# Results for sheets that contain niobium: ionisation energy, energy above the bulk, mean nearest-neighbour distance and electron affinity

Below are ionisation energy, energy above the bulk, mean nearest-neighbour distance and electron affinity for 6 sheets that contain niobium. These are calculated values, obtained with PBE+D3(BJ) in GPAW.

| crystal | form | ionisation energy (eV) | energy above the bulk (J/m²) | mean nearest-neighbour distance (Å) | electron affinity (eV) |
|---|---|---|---|---|---|
| Nb4SiTe4 | single layer | 4.776 | 0.50 | 2.68 | 4.71 |
| Nb3Br8 | 2 layers | 4.502 | 0.33 | 2.62 | 4.27 |
| NbSe2Br2 | single layer | 5.207 | 0.30 | 2.54 | 4.14 |
| NbS2Cl2 | single layer | 5.635 | 0.28 | 2.33 | 4.00 |
| NbAlBr2N2 | single layer | 5.514 | 0.36 | 2.19 | 4.37 |
| Nb2O5 | 2 layers | 9.266 | 0.55 | 1.83 | 6.42 |

For Nb2O5 the energy above the bulk is 0.55 J/m², the highest value here. For NbS2Cl2 it is 0.28 J/m², the lowest value. The energy above the bulk and the electron affinity put the crystals in the same order without exception. Splitting the table, the 3 crystals that contain bromine average 0.33 J/m² in energy above the bulk. The others average 0.44 J/m².